### A table of work function and density of states near the Fermi level for films with (11-20) faces

What this table holds is the work function and density of states near the Fermi level of 17 films with (11-20) faces. None of it is measured: every value comes from r2SCAN+rVV10 calculations run in VASP. The starting point is a set of structures relaxed with PBE, a different method from the one behind these results.

```
crystal          crystal structure                    film  work function (eV)  DOS within 0.2 eV of the Fermi level (states/eV per atom)
Ba4Ca6N5(11-20)                  –  9 Å, Ba at the surface               2.251                                                      0.333
Ca2N(11-20)                      –  9 Å, Ca at the surface               2.378                                                      0.301
LuYC(11-20)                      –  7 Å, Lu at the surface               3.029                                                      0.666
Zr2Hf2N3(11-20)                R3m                   6.4 Å               3.527                                                      0.591
TiS(11-20)                 WC type                   8.2 Å               3.729                                                      0.679
Zr2CS(11-20)              P6_3/mmc                   3.4 Å               4.007                                                      0.593
ZrNbN2(11-20)                P-6m2                   9.2 Å               4.010                                                      0.500
Pd2BiSb(11-20)               P-6m2                   4.2 Å               4.110                                                      0.549
MgRuN2(11-20)                  R3m                   4.9 Å               4.123                                                      0.783
Bi(11-20)                     R-3m                   4.6 Å               4.158                                                      0.300
NbSiC2(11-20)                  R3m                   4.8 Å               4.276                                                      0.237
Al3Ni(11-20)                  R-3m                   8.6 Å               4.287                                                      0.424
SrAu2(11-20)                P6/mmm                   4.8 Å               4.386                                                      0.267
TiAs(11-20)               P6_3/mmc                   7.3 Å               4.506                                                      0.795
WN(11-20)                  WC type                  10.0 Å               4.584                                                      0.392
CrN(11-20)                 WC type                   6.7 Å               4.637                                                      0.889
CoPtO2(11-20)                 R-3m                   5.7 Å               5.117                                                      0.390
```

As far as this table goes, the density of states near the Fermi level and the work function have no clear connection. For Ca2N(11-20) and Bi(11-20) the density of states near the Fermi level barely differs (0.301 states/eV per atom, 0.300 states/eV per atom), whereas the work function clearly does (2.378 eV, 4.158 eV). CoPtO2(11-20) comes out with the largest work function in the table, 5.117 eV, while Ba4Ca6N5(11-20) has the smallest, 2.251 eV.